## Computed ionisation energy, minimum direct gap and electron affinity of films with (110) faces

The following table covers 12 films with (110) faces and gives their ionisation energy, minimum direct gap and electron affinity as calculated with HSE06@PBE in GPAW 26.7.0. We relax all structures with PBEsol before these calculations.

| crystal | crystal structure | film | ionisation energy (eV) | minimum direct gap (eV) | electron affinity (eV) |
|---|---|---|---|---|---|
| In2Ge2O7(110) | C2/m | 10.5 Å | 8.818 | 3.634 | 5.37 |
| In2Tl3I5(110) | – | 15 Å, In at the surface | 5.336 | 1.846 | 3.91 |
| In2SbAs(110) | – | 9 Å, As at the surface | 4.964 | 1.080 | 3.88 |
| PbS(110) | rock salt | 16.7 Å | 4.851 | 1.357 | 3.49 |
| SiGe(110) | zinc blende | 17.7 Å, H-capped | 4.755 | 1.423 | 3.34 |
| ZnTe(110) | zinc blende | 19.3 Å | 5.601 | 2.452 | 3.15 |
| MgS(110) | rock salt | 20.1 Å | 5.752 | 2.809 | 2.94 |
| Rb2Tl3I5(110) | – | 15 Å, Rb at the surface | 5.143 | 2.780 | 2.74 |
| Na3Li3I2Cl4(110) | P2/m | 3.5 Å | 6.884 | 4.634 | 2.25 |
| CaSO4(110) | F-43m | 9.0 Å | 8.009 | 5.797 | 2.22 |
| ZrO2(110) | I4_1/amd | 5.7 Å | 7.923 | 5.798 | 2.13 |
| CsF(110) | rock salt | 8.4 Å | 6.845 | 6.187 | 0.66 |

At 6.187 eV, the minimum direct gap of CsF(110) is the largest in the set. In2SbAs(110) has the smallest, 1.080 eV. The minimum direct gap and the ionisation energy mostly increase together across the table. Compare CsF(110) and In2Ge2O7(110). The minimum direct gap of CsF(110) is larger, 6.187 eV against 3.634 eV, yet its ionisation energy of 6.845 eV is lower than the 8.818 eV of In2Ge2O7(110). SiGe(110) also breaks the pattern. It has the larger minimum direct gap (1.423 eV against 1.080 eV for In2SbAs(110)), yet its ionisation energy is lower (4.755 eV against 4.964 eV).